The values of band gaps in this table are calculated, not measured. They come from r2SCAN runs in the unnamed code for 6 crystals of space group C2/m. The mean atomic mass needs no calculation. The formula fixes it.

```
crystal      mean atomic mass (u)  band gap (eV)
GeSnTe2                    111.63           0.18
Sn2Te5                     125.06           0.53
SnPb3Te4                   156.34           0.78
Ti2NbN3                     38.44           0.00
Ni5Si3Ge2                   52.30           0.00
Zn2Pb3Te4Se                134.17           0.54
```

The 3 crystals that contain tin have a mean band gap of 0.50 eV. The others have a mean of 0.18 eV. Where the mean atomic mass is higher, the band gap is mostly larger too.